## Values of mean nearest-neighbour distance and lattice parameter b in a set of crystals of space group P2_1 that contain germanium

All entries in the table come from PBEsol calculations in GPAW and give the mean nearest-neighbour distance and lattice parameter b of 10 crystals of space group P2_1 that contain germanium.

\begin{tabular}{lrr}
\hline
crystal & mean nearest-neighbour distance (Å) & b (Å) \\
\hline
CoPdGe2 & 2.402 & 4.75 \\
CoMoGe2 & 2.412 & 4.72 \\
Mn2SiGe & 2.311 & 4.56 \\
CoPtSiGe & 2.353 & 4.44 \\
Co4Si3Ge & 2.311 & 4.44 \\
Fe2SiGe & 2.312 & 4.52 \\
CoPtGe2 & 2.400 & 4.53 \\
Co2SiGe & 2.327 & 4.49 \\
Pd2SiGe & 2.484 & 4.72 \\
RuMoGe2 & 2.466 & 4.86 \\
\hline
\end{tabular}

A larger mean nearest-neighbour distance mostly goes with a larger lattice parameter b, though not in every case. CoPtSiGe runs against this trend: its mean nearest-neighbour distance is larger than that of Mn2SiGe (2.353 Å against 2.311 Å), yet its lattice parameter b is smaller (4.44 Å against 4.56 Å).